Point defects in crystals that contain germanium: maximum gap near the Fermi level, maximum atomic spin moment and maximum shift of a host atom

Given below: maximum gap near the Fermi level, maximum atomic spin moment and maximum shift of a host atom of 7 point defects in crystals that contain germanium. All values were calculated with r2SCAN, using VASP.

| crystal | crystal structure | defect | max. gap near the Fermi level (eV) | max. spin moment of an atom (μB) | max. shift of a host atom (Å) |
|---|---|---|---|---|---|
| Si3Ge3N8 | P3 | N vacancy (site 6 of 8), cell of 27 atoms | 2.7 | 0.111 | 0.060 |
| Ge3N4 | P31c | N vacancy (site 2 of 4), cell of 27 atoms | 1.5 | 0.137 | 0.090 |
| Si5GeN8 | I-4 | N vacancy (next to 3 Si), cell of 27 atoms | 1.3 | 0.217 | 0.165 |
| SiGeO4 | Pnc2 | Si vacancy, cell of 23 atoms | 3.3 | 0.613 | 0.201 |
| SiGe2SnO8 | P2 | Ge vacancy (site 2 of 2), cell of 23 atoms | 1.8 | 0.681 | 0.230 |
| CrGeTe3 | – | Te-on-Cr antisite, sheet, cell of 30 atoms | 0.8 | 3.452 | 0.244 |
| Mg2TiGeO6 | R3 | Cu interstitial, cell of 41 atoms | 1.2 | 0.381 | 0.299 |

The maximum atomic spin moment tends to be larger where the maximum shift of a host atom is larger. Counterexample: the Cu interstitial in Mg2TiGeO6 and the Ge vacancy in SiGe2SnO8. Maximum shift of a host atom: 0.299 Å and 0.230 Å. Maximum atomic spin moment: 0.381 μB and 0.681 μB. So the Cu interstitial in Mg2TiGeO6 has the larger maximum shift of a host atom and yet the smaller maximum atomic spin moment. The maximum atomic spin moment is largest for the Te-on-Cr antisite in CrGeTe3 (3.452 μB) and smallest for the N vacancy in Si3Ge3N8 (0.111 μB). For the 3 crystals that contain nitrogen, the maximum atomic spin moment averages 0.155 μB. For the remaining crystals it averages 1.282 μB.